The table below lists the band gaps of 10 crystals that contain oxygen, as I calculated them with TPSS in VASP. Before the calculations, the crystal structures had been relaxed with PBEsol. I did not calculate the mean atomic mass. It follows directly from the formula of each crystal.

\begin{tabular}{lrr}
\hline
crystal & band gap (eV) & mean atomic mass (u) \\
\hline
Mg2SiO4 (spinel) & 5.12 & 20.1 \\
La2YScBe4O10 (P1) & 4.43 & 33.8 \\
Ti3GeO8 (C2) & 3.65 & 28.7 \\
AlCuO2 (R-3m) & 1.98 & 30.6 \\
TaNbSb2O10 (Pm) & 1.04 & 48.4 \\
WSnO5 (Pm) & 0.46 & 54.6 \\
HfVO4 (I-4m2) & 0.00 & 48.9 \\
CoBiO3 (P4mm) & 0.00 & 63.2 \\
IrMoO4 (P2\_1/c) & 0.00 & 58.7 \\
NbSnPb2O6 (P4/mmm) & 0.00 & 72.2 \\
\hline
\end{tabular}

Crystals with a larger band gap mostly have a lower mean atomic mass. I note La2YScBe4O10 and Ti3GeO8 as one departure from the rule. The band gap of La2YScBe4O10 (4.43 eV) is larger than that of Ti3GeO8 (3.65 eV), and still its mean atomic mass, 33.8 u, is higher than 28.7 u.